Minimum direct gaps across crystals that contain titanium

Below you'll find minimum direct gaps for 10 crystals that contain titanium. These are calculated values. I used ABINIT 10.8.3 with G0W0@PBE. The structures were relaxed with PBEsol before these calculations. I didn't calculate the mean atomic mass. It's taken from the formula of each crystal.

```
crystal,structure,mean atomic mass (u),minimum direct gap (eV)
SrTiO3,P4mm,36.70,3.8
PbTiO3,R3m,60.61,3.8
ZrTiO4,Cmmm,33.85,3.7
TiO2,I4_1/amd,26.62,4.0
BaTiO3,P4mm,46.64,3.7
CaTiO3,R3m,27.19,4.7
HfTiO4,P4/mmm,48.39,2.7
CaTiO3,P4mm,27.19,4.7
TiCoAs,half-Heusler,60.57,2.2
BaTiO3,cubic perovskite,46.64,3.2
```

If you sort by mean atomic mass, the minimum direct gap mostly drops as you go. A higher mean atomic mass tends to mean a smaller minimum direct gap. The trend breaks for PbTiO3 and BaTiO3 (cubic perovskite). Their mean atomic masses are 60.61 u and 46.64 u, their minimum direct gaps 3.8 eV and 3.2 eV. So PbTiO3 has the higher mean atomic mass but a larger minimum direct gap.

PbTiO3 and TiCoAs have nearly the same mean atomic mass, 60.61 u and 60.57 u. Their minimum direct gaps differ clearly: 3.8 eV against 2.2 eV. In CaTiO3 (P4mm) 4.7 eV, SrTiO3 3.8 eV, BaTiO3 (P4mm) 3.7 eV, one element is replaced by the next one down its group. Each step lowers the minimum direct gap.